This page collects calculated substitution energy and distance to the site's neighbours for 10 cadmium-doped crystals. The calculations were carried out in MACE 0.3.16 at the MACE-MPA-0+D3(BJ) level.

| crystal | crystal structure | defect | substitution energy (eV) | mean distance to neighbours (Å) |
|---|---|---|---|---|
| AlGaO3 | C2/m | Cd-doped, cell of 30 atoms | 6.59 | 2.242 |
| Y3InN4 | R-3m | Cd-doped, cell of 32 atoms | 4.67 | 2.498 |
| YSc3Al2N6 | C2 | Cd-doped, cell of 36 atoms | 3.49 | 2.359 |
| GaIn3O6 | R3 | Cd-doped, cell of 40 atoms | 2.80 | 2.277 |
| GaIn3Se2S2 | P3m1 | Cd-doped, −3% biaxial strain in the (0001) plane, cell of 32 atoms | 1.07 | 2.647 |
| Ga2SeS | P-6m2 | Cd-doped, cell of 32 atoms | 0.77 | 2.540 |
| GaIn2Se3 | P1 | Cd-doped, cell of 36 atoms | 0.70 | 2.697 |
| InTe | P6_3/mmc | Cd-doped, cell of 32 atoms | 0.32 | 2.823 |
| GaInAs2 | R3m | Cd-doped, cell of 28 atoms | 0.27 | 2.606 |
| InCuSe2 | I-42d | Cd-doped, cell of 32 atoms | 0.07 | 2.636 |

When the crystals are compared by distance to the site's neighbours, those with the larger values are mostly found to have a lower substitution energy. Cd-doped Y3InN4 and Cd-doped GaIn3O6 go against this. Although the distance to the site's neighbours of Cd-doped Y3InN4 (2.498 Å) is larger than that of Cd-doped GaIn3O6 (2.277 Å), a higher substitution energy is obtained for Cd-doped Y3InN4: 4.67 eV against 2.80 eV. The tendency is also broken by Cd-doped GaIn3Se2S2 and Cd-doped GaInAs2. With 2.647 Å, the distance to the site's neighbours of Cd-doped GaIn3Se2S2 is larger than the 2.606 Å of Cd-doped GaInAs2, whereas its substitution energy of 1.07 eV is higher than the 0.27 eV of Cd-doped GaInAs2. A mean distance to the site's neighbours of 2.598 Å is found for the 7 crystals that contain indium, compared with 2.380 Å for the rest. Among the listed crystals, the distance to the site's neighbours is largest for Cd-doped InTe, at 2.823 Å, and smallest for Cd-doped AlGaO3, at 2.242 Å. Only neutral defects are considered, and atoms are taken to be exchanged with the pure elements in the energies given.